The table below lists the surface energy and work function of 9 films with (001) faces, all calculated with PBEsol in VASP 6.6.1.

| crystal | crystal structure | film | surface energy (J/m²) | work function (eV) |
|---|---|---|---|---|
| ZrSnO4(001) | I4_1/amd | 5.2 Å | 2.0 | 6.29 |
| RuO2(001) | rutile | 4.6 Å | 2.3 | 4.46 |
| Ni4Pd(001) | C2/m | 5.3 Å | 2.8 | 4.69 |
| YNi(001) | Pnma | 10.8 Å | 1.4 | 3.17 |
| NbC(001) | rock salt | 11.1 Å | 1.7 | 3.76 |
| NiB(001) | Cmcm | 8.9 Å | 2.8 | 5.28 |
| MnGe(001) | P2_13 | 4.7 Å | 1.5 | 4.43 |
| MgAlPt2(001) | P2_1 | 5.0 Å | 1.4 | 4.15 |
| Al2Cu(001) | P2/m | 19.6 Å | 1.1 | 4.31 |

RuO2(001) and MnGe(001) have almost the same work function (4.46 eV and 4.43 eV), but their surface energy differs clearly: 2.3 J/m² against 1.5 J/m². Broadly speaking, crystals whose work function is larger mostly have a higher surface energy too. Comparing ZrSnO4(001) and Ni4Pd(001) shows an exception. The work function is larger for ZrSnO4(001) (6.29 eV) than for Ni4Pd(001) (4.69 eV). The surface energy, however, is lower for ZrSnO4(001) (2.0 J/m²) than for Ni4Pd(001) (2.8 J/m²).